### Point defects in crystals that contain silicon and their distance to the site's neighbours and change in volume per atom

For 8 point defects in crystals that contain silicon, the distance to the site's neighbours and change in volume per atom were calculated with r2SCAN using the unnamed code and are given below.

```
crystal    crystal structure                     defect  mean distance to neighbours (Å)  change in volume (%)
SiC                   P6_3mc                     25% As                             2.33                 18.25
SiC2                    P3m1                   2.78% Ga                             1.83                  2.85
CoSi                   P2_13                   6.25% Al                             2.56                  2.12
Co3IrSi4                  R3                   6.25% Ge                             2.62                  0.73
Si                      Ia-3  C-doped, cell of 64 atoms                             2.01                 -1.89
Y2Si2O7                 C2/m                     10% Sc                             2.14                 -1.37
Si3Ge3Sn2               P3m1                     25% In                             2.61                 -0.38
Si2GeC                Pmc2_1                      25% P                             2.32                 -1.34
```

Within this set, the distance to the site's neighbours gives no clear indication of the change in volume per atom. The change in volume per atom ranges from -1.89 % for C-doped Si to 18.25 % for SiC with 25% As.